**The band gap and Poisson's ratio of crystals that contain oxygen**

This table collects calculated band gap and Poisson's ratio for 16 crystals that contain oxygen. The calculations were carried out in the unnamed plane-wave code with PBEsol.

```
crystal                    band gap (eV)  Poisson's ratio
Si3CO8 (C2)                          5.8             0.00
Sc2O3 (R-3)                          4.1             0.26
La3YO6 (Pm)                          3.7             0.36
Hf2SnO6 (C2)                         3.6            -0.10
LaScAl2O6 (P-3m1)                    3.5             0.33
Al2Ga2SiO8 (C2/m)                    3.5             0.29
Mg2ZnO3 (P2_1/m)                     3.0             0.25
GdGa3O6 (C2/m)                       2.3             0.30
CaZrAl2O6 (P4/mmm)                   1.8             0.22
Sr2CuTeO6 (I4/m)                     0.3             0.33
Sr2MnO3 (Immm)                       0.0             0.23
CuO (zinc blende)                    0.0             0.44
KLaMoO4 (P4/nmm)                     0.0             0.31
Sr2Ti2P2OF2 (I4/mmm)                 0.0             0.26
Lu3MgO (Pm-3m)                       0.0             0.22
SrNbO3 (cubic perovskite)            0.0             0.30
```

Of the crystals in the table, CuO has the highest Poisson's ratio (0.44) and Hf2SnO6 has the lowest Poisson's ratio (-0.10). I could not find a clear connection between the Poisson's ratio and the band gap in these results.